This table holds calculated substitution energy, density of states near the Fermi level and change in volume per atom for 12 oxygen-doped crystals that contain carbon. The method is r2SCAN, the unnamed program.

| crystal | crystal structure | defect | substitution energy (eV) | DOS within 0.4 eV of the Fermi level (states/eV per atom) | change in volume (%) |
|---|---|---|---|---|---|
| Ti3SiC2 | P6_3/mmc | O-doped, cell of 48 atoms | -3.468 | 0.323 | -0.47 |
| Zr4HfC2N3 | Cm | O-doped, cell of 30 atoms | -3.073 | 0.253 | -0.39 |
| Ti8C5 | R-3m | O-doped, cell of 52 atoms | -4.011 | 0.456 | -0.33 |
| Ta6C2N | P312 | O-doped, cell of 27 atoms | -1.652 | 0.311 | -0.30 |
| TaMoC2 | P-6m2 | O-doped, cell of 48 atoms | -3.937 | 0.435 | -0.16 |
| Hf8CN4 | R-3m | O-doped, cell of 26 atoms | -0.915 | 0.430 | -0.08 |
| YC2 | I4/mmm | O-doped, cell of 24 atoms | -2.183 | 0.250 | 0.00 |
| Ti4C3N | Pm-3m | O-doped, cell of 32 atoms | -2.033 | 0.241 | 0.13 |
| Nb4PC2S | P-6m2 | O-doped, +2.4% biaxial strain in the (0001) plane, cell of 32 atoms | -1.040 | 0.407 | 0.34 |
| Ta2W2CN3 | P3m1 | O-doped, cell of 32 atoms | 0.319 | 0.230 | 0.65 |
| SnC | P3m1 | O-doped, cell of 24 atoms | -1.679 | 0.086 | 1.25 |
| ThB2C | R-3m | O-doped, cell of 24 atoms | -0.149 | 0.265 | 1.86 |

O-doped ThB2C has the largest change in volume per atom, 1.86 %, and O-doped Ti3SiC2 the smallest, -0.47 %. Change in volume per atom and substitution energy tend to rise together, with a larger change in volume per atom mostly paired with a higher substitution energy. Against this tendency, O-doped YC2 has a larger change in volume per atom than O-doped Ta6C2N (0.00 % against -0.30 %) and yet a lower substitution energy (-2.183 eV against -1.652 eV).

Defect energies are for neutral defects, with atoms exchanged with the pure elements.